Listed below are 6 sheets that contain hafnium with their electron affinity and band gap. All values were computed with PBE using CP2K. Relaxation of the structures was done separately, with r2SCAN+D3(BJ), before the present calculations.

| crystal | form | electron affinity (eV) | band gap (eV) |
|---|---|---|---|
| HfSn3S8 | 2 layers | 6.0 | 0.83 |
| HfSeS | single layer | 5.1 | 0.94 |
| HfTiS4 | 2 layers | 5.7 | 0.53 |
| Hf3Se5S | 2 layers | 5.1 | 0.76 |
| Hf2TiS6 | 2 layers | 5.7 | 0.63 |
| Zr2HfSe6 | 4 layers | 5.2 | 0.46 |

Averaged over the 3 crystals that contain selenium, the electron affinity is 5.1 eV. The remaining crystals average 5.8 eV. Sorting by band gap gives no consistent order in electron affinity.